**Band gaps of crystals of four elements**

For 11 crystals of four elements, band gaps were calculated with PBE in GPAW, and the table gives the results. The structures used here had been relaxed with PBEsol. The mean atomic mass column follows directly from each formula.

| crystal | structure | mean atomic mass (u) | band gap (eV) |
|---|---|---|---|
| ScSnSbTe4 | F222 | 114 | 0.00 |
| MnFe2Ni6Pd3 | Pmm2 | 70 | 0.00 |
| Ga3In3As5P | Cm | 80 | 0.00 |
| GaIn3SbP3 | Pmm2 | 79 | 0.00 |
| Si2GeSnC2 | Cm | 45 | 0.00 |
| AlAgTeSe | I2_12_12_1 | 85 | 1.07 |
| YTi2AgO6 | Pmn2_1 | 39 | 1.44 |
| Sc2GaInN4 | Pmm2 | 41 | 1.59 |
| ZrHfTi2O8 | P1 | 41 | 2.59 |
| Sr2HfSnO6 | P4/mbm | 57 | 3.08 |
| Mg2SiGeN4 | P2_1 | 26 | 3.51 |

Split by whether they contain oxygen, the crystals give mean band gaps of 2.37 eV for the 3 that do and 0.77 eV for the others. A larger band gap tends to go with a lower mean atomic mass, with some exceptions. The tendency fails for AlAgTeSe and MnFe2Ni6Pd3: band gap 1.07 eV against 0.00 eV, mean atomic mass 85 u against 70 u. The crystal with the larger band gap, AlAgTeSe, has the higher mean atomic mass.